Listed here are density and formation energy for 16 crystals of three elements. The values were obtained from calculations with r2SCAN in the unnamed plane-wave code. Unlike the other columns, the mean atomic mass follows from the formula alone.

\begin{tabular}{lrrrr}
\hline
crystal & structure & density (g/cm³) & formation energy (eV/atom) & mean atomic mass (u) \\
\hline
LiScO2 & R-3m & 2.8 & -3.079 & 21 \\
TiSO5 & Pnma & 2.8 & -2.223 & 23 \\
Li3SbO4 & I4/mmm & 4.7 & -1.965 & 26 \\
Si3SnO8 & P2 & 5.3 & -2.495 & 28 \\
Al2GaN3 & Cmc2\_1 & 4.3 & -1.303 & 28 \\
ZrSiO4 & P4/mmm & 5.3 & -2.472 & 31 \\
Al3Ga5N8 & P3m1 & 5.1 & -1.014 & 34 \\
ZrNi2Si2 & I4/mmm & 6.5 & -0.847 & 53 \\
TiTa2Al9 & Fmmm & 5.8 & -0.399 & 54 \\
HfSnO4 & Pnc2 & 8.3 & -2.800 & 60 \\
Ti3Al2Mo3 & R32 & 6.4 & -0.290 & 61 \\
HfCuN2 & I4\_1/amd & 9.8 & -0.845 & 68 \\
HfCuN2 & P3m1 & 9.6 & -0.740 & 68 \\
TaNbN2 & Pbcm & 11.8 & -1.283 & 75 \\
WMoN2 & Cm & 12.7 & -0.400 & 77 \\
ZnGaAu & P-62m & 11.0 & -0.131 & 111 \\
\hline
\end{tabular}

ZnGaAu shows the highest formation energy of the table and LiScO2 the lowest. Crystals with a higher mean atomic mass mostly have a higher formation energy as well. An exception is seen for HfSnO4 and Al2GaN3: HfSnO4 has the higher mean atomic mass of the two (60 u against 28 u), yet its formation energy is lower (-2.800 eV/atom against -1.303 eV/atom). A mean formation energy of -2.506 eV/atom is found for the 6 crystals that contain oxygen. For the others, the mean is -0.725 eV/atom.